This table lists the Debye temperature and bulk modulus of 8 crystals of two elements. All values were calculated with PBEsol in SIESTA 5.4.2.

\begin{tabular}{lrrr}
\hline
crystal & structure & elastic Debye temperature (K) & bulk modulus (GPa) \\
\hline
TaCr & Cmmm & 335.65 & 232 \\
ZrS & NiAs type & 500.30 & 155 \\
MoO3 & P4/nmm & 594.97 & 131 \\
Al2Ru & antifluorite & 349.79 & 123 \\
ZnSe & wurtzite & 248.07 & 63 \\
PbS & rock salt & 235.38 & 60 \\
KH & rock salt & 322.52 & 15 \\
KNa & CsCl type & 145.85 & 6 \\
\hline
\end{tabular}

Compare the bulk modulus with the Debye temperature. On the whole, a higher bulk modulus comes with a higher Debye temperature. TaCr and MoO3 break the pattern. TaCr has the higher bulk modulus, at 232 GPa against 131 GPa. Its Debye temperature, 335.65 K, is lower than the 594.97 K of MoO3. The bulk modulus spans a range from 6 GPa for KNa to 232 GPa for TaCr.